### Change in volume per atom, distance to the site's neighbours and maximum gap near the Fermi level of point defects in crystals that contain selenium, computed values

Listed here are 8 point defects in crystals that contain selenium together with their change in volume per atom, distance to the site's neighbours and maximum gap near the Fermi level, which were computed with r2SCAN+D3(BJ) using VASP.

| crystal | crystal structure | defect | change in volume (%) | mean distance to neighbours (Å) | max. gap near the Fermi level (eV) |
|---|---|---|---|---|---|
| TiSnSeS3 | P3m1 | Sb-doped, cell of 24 atoms | 1.680 | 2.88 | 0.221 |
| SnSeS | Pm | 25% I | 7.968 | 3.07 | 0.388 |
| WTeSe | P6_3mc | P-doped, cell of 24 atoms | -1.112 | 2.40 | 0.413 |
| Ga4TeSe3 | P6_3mc | 4.17% Ge | 0.346 | 2.55 | 0.589 |
| HgSe | P3_221 | Cl-doped, cell of 24 atoms | -0.560 | 2.69 | 0.648 |
| Ga3Se2S | P3m1 | As-doped, cell of 36 atoms | -0.565 | 2.38 | 0.847 |
| Ga4Se3S | P3m1 | 4.17% Hg | -0.090 | 2.61 | 1.041 |
| ZrSnSeS3 | P3m1 | Cl-doped, cell of 24 atoms | 0.863 | 2.76 | 1.108 |

Of all the crystals in the table, SnSeS with 25% I shows the largest distance to the site's neighbours (3.07 Å) and As-doped Ga3Se2S the smallest (2.38 Å). There is a general tendency for the distance to the site's neighbours to be larger in crystals whose change in volume per atom is larger. The tendency does not hold for every pair. Ga4TeSe3 with 4.17% Ge has the larger change in volume per atom (0.346 % against -0.560 % for Cl-doped HgSe), yet its distance to the site's neighbours of 2.55 Å is smaller than that of Cl-doped HgSe, at 2.69 Å. Averaged over the 3 entries that contain tin, the distance to the site's neighbours is 2.90 Å, compared with 2.53 Å for the rest.